The following table gives the calculated minimum direct gap, ionisation energy and electron affinity for each of 7 films with (100) faces. All values were obtained with r2SCAN in VASP. It should be mentioned that the crystal structures had been relaxed with PBEsol before these values were calculated.

| crystal | crystal structure | film | minimum direct gap (eV) | ionisation energy (eV) | electron affinity (eV) |
|---|---|---|---|---|---|
| HfO2(100) | rutile | 12.0 Å | 4.7 | 8.1 | 3.487 |
| Sc3Ga2N5(100) | C2/m | 9.0 Å | 1.2 | 4.4 | 3.261 |
| Sc3AlN4(100) | I4/mmm | 11.0 Å | 0.8 | 3.7 | 2.911 |
| KLaTiO4(100) | P4/nmm | 3.8 Å | 4.0 | 5.5 | 1.581 |
| K3AuGe4(100) | Pmmn | 6.6 Å | 1.1 | 2.9 | 1.810 |
| TiO2(100) | P4_2/mnm | 9.2 Å | 2.8 | 8.1 | 5.309 |
| ZnSiO3(100) | C2/m | 11.8 Å | 2.0 | 6.6 | 4.625 |

The minimum direct gap is largest for HfO2(100), which reaches 4.7 eV, and smallest for Sc3AlN4(100), which has 0.8 eV. On the whole, crystals with a larger minimum direct gap also have a higher ionisation energy.

Consider, as a counterexample, KLaTiO4(100) and TiO2(100). The minimum direct gap is 4.0 eV for KLaTiO4(100) and 2.8 eV for TiO2(100), whereas the ionisation energy is 5.5 eV and 8.1 eV, so the ionisation energy of KLaTiO4(100) is lower despite its larger minimum direct gap. Averaged over the 4 crystals that contain oxygen, the minimum direct gap is 3.4 eV. For the remaining crystals the mean is 1.0 eV.